### Calculated mean nearest-neighbour distance, Poisson's ratio and formation energy for crystals with the rock-salt structure

Below are mean nearest-neighbour distance, Poisson's ratio and formation energy for 12 crystals with the rock-salt structure. All values come from PBE calculations run in GPAW.

| crystal | mean nearest-neighbour distance (Å) | Poisson's ratio | formation energy (eV/atom) |
|---|---|---|---|
| YBi | 3.1634 | 0.265 | -0.9341 |
| YSb | 3.0969 | 0.258 | -1.1874 |
| PbS | 3.0003 | 0.260 | -0.5495 |
| YAs | 2.9114 | 0.226 | -1.5740 |
| InAu | 2.8730 | 0.431 | -0.1889 |
| CdSe | 2.8641 | 0.305 | -0.4780 |
| YP | 2.8328 | 0.218 | -1.6845 |
| TaAs | 2.6355 | 0.372 | 0.0284 |
| NbP | 2.5348 | 0.285 | -0.6500 |
| YN | 2.4486 | 0.196 | -1.7190 |
| ScN | 2.2530 | 0.188 | -1.9170 |
| NbN | 2.2050 | 0.319 | -0.9945 |

Crystals with higher Poisson's ratios mostly have higher formation energies as well. Compare NbN and PbS. With 0.319, the Poisson's ratio of NbN is higher than the 0.260 of PbS, yet its formation energy, -0.9945 eV/atom, is lower than -0.5495 eV/atom. InAu has the highest Poisson's ratio in the table (0.431), and ScN has the lowest Poisson's ratio (0.188).